**Calculated lattice parameter a, band gap and net spin moment per atom for crystals of space group Pm-3m that contain oxygen**

This table gives calculated lattice parameter a, band gap and net spin moment per atom for 6 crystals of space group Pm-3m that contain oxygen. All values come from PBEsol calculations that we run in the unnamed plane-wave code.

| crystal | a (Å) | band gap (eV) | net moment per atom (μB) |
|---|---|---|---|
| Ca3VO4 | 4.63 | 1.26 | 0.000 |
| Sr3VO4 | 4.94 | 1.03 | 0.000 |
| Mg3VO4 | 4.22 | 0.70 | 0.000 |
| Zr3VO8 | 4.99 | 0.00 | 0.083 |
| ZnNi3O4 | 4.15 | 0.00 | 0.418 |
| Sr3NiO4 | 4.95 | 0.00 | 0.249 |

The band gap and the net spin moment per atom mostly move in opposite directions: a larger band gap usually comes with a smaller net spin moment per atom. PBEsol usually gives band gaps that are smaller than the measured values.